### Computed distance to the site's neighbours, change in volume per atom and gap between filled and empty levels for point defects in crystals that contain fluorine

This table lists 6 point defects in crystals that contain fluorine with their distance to the site's neighbours, change in volume per atom and gap between filled and empty levels. All values were calculated with PBE in SIESTA.

```
crystal  crystal structure                      defect  mean distance to neighbours (Å)  change in volume (%)  gap between filled and empty levels (eV)
NaYF4                 R-3m                     6.25% O                             2.59                 0.524                                       1.0
CaF2              fluorite  Si-doped, cell of 24 atoms                             2.44                 1.288                                       4.8
NaF              rock salt  Zn-doped, cell of 32 atoms                             2.41                 0.993                                       0.1
KLaF4               Pmn2_1  Na-doped, cell of 24 atoms                             2.39                −2.643                                       6.3
KMgF3     cubic perovskite                    12.5% Bi                             2.31                 9.376                                       0.0
InHF2               P4/mmm  Sn-doped, cell of 32 atoms                             1.79                 1.635                                       0.0
```

Crystals with a larger change in volume per atom mostly have a smaller gap between filled and empty levels, though not every pair follows this. One exception is Si-doped CaF2: its change in volume per atom is larger than that of NaYF4 with 6.25% O (1.288 % against 0.524 %), yet its gap between filled and empty levels is larger, at 4.8 eV against 1.0 eV. At the top end of the change in volume per atom range stands KMgF3 with 12.5% Bi with 9.376 %. The bottom end is Na-doped KLaF4 with −2.643 %.